## Calculated density and volume per atom of crystals that contain oxygen

The table covers 17 crystals that contain oxygen. Their density and volume per atom were obtained from calculations with CHGNet 0.3.0 in the chgnet package.

```
crystal,structure,density (g/cm³),volume per atom (Å³)
ZrTi2O6,C2,2.396,21.8
Li4MnCo3O8,R-3m,4.771,8.4
HfTi2Pb3O9,Cmmm,8.676,13.3
Sr2RuO4,I4/mmm,5.737,14.1
CdO,zinc blende,6.223,17.1
MgAlGaO4,R3m,4.144,10.6
LuAlBi2O6,P4/mmm,9.076,13.1
Be3CdO4,Pm,4.333,9.7
HfTiO4,P4/mmm,7.892,10.2
Ba3SrNb2O9,P6_3/mmc,5.312,17.3
Li2TiCoO4,C2/m,4.094,9.4
KHf2FeO6,Amm2,6.455,14.1
SrCaHf2O6,P4/mmm,6.884,14.0
Lu2ScAlO6,I4/m,7.764,11.1
HfTiO4,I-4m2,6.192,13.0
Ba2SrTi3O9,Cmmm,5.600,12.8
HfTi2WO8,P-4m2,6.301,12.9
```

There is no clear relation between density and volume per atom in this table. Mean atomic mass in u, divided by volume per atom in Å³, times 1.6605, gives the density in g/cm³. LuAlBi2O6 has the highest density in the table (9.076 g/cm³), and ZrTi2O6 has the lowest density (2.396 g/cm³). The 6 crystals that contain hafnium have a mean density of 7.067 g/cm³. For the others, the mean is 5.405 g/cm³.